## Crystals that contain nickel: degree of spin polarisation near the Fermi level, density of states near the Fermi level and net spin moment per atom

The values of degree of spin polarisation near the Fermi level, density of states near the Fermi level and net spin moment per atom in the table come from BLYP calculations in VASP 6.6.1 on 8 crystals that contain nickel. A relaxation with PBE precedes these calculations and fixes the structures.

| crystal | degree of spin polarisation (%) | DOS within 0.2 eV of the Fermi level (states/eV per atom) | net moment per atom (μB) |
|---|---|---|---|
| FeNi3 (Pmmn) | 63.4 | 0.90 | 1.132 |
| FeNi3 (Cu3Au type) | 62.6 | 0.81 | 1.163 |
| Fe2Co2Ni (R3m) | 57.1 | 1.01 | 1.774 |
| NiSnBi2O6 (Cm) | 1.8 | 0.04 | 0.198 |
| FeNiPdPt (Pmmm) | 58.4 | 0.96 | 1.144 |
| Fe4Co3Ni (Im-3m) | 73.6 | 1.12 | 2.065 |
| FeNi3 (I4/mmm) | 68.5 | 1.01 | 1.118 |
| Co3NiPt4 (Im-3m) | 82.5 | 1.75 | 1.006 |

At 82.5 %, the degree of spin polarisation near the Fermi level of Co3NiPt4 exceeds that of every other crystal here, and at 1.8 %, the degree of spin polarisation near the Fermi level of NiSnBi2O6 falls below all the rest. Where the degree of spin polarisation near the Fermi level is higher, the density of states near the Fermi level is usually higher too. One exception involves FeNi3 (Pmmn) and Fe2Co2Ni. The degree of spin polarisation near the Fermi level of FeNi3 (Pmmn) is higher (63.4 % against 57.1 %), but its density of states near the Fermi level is lower (0.90 states/eV per atom against 1.01 states/eV per atom).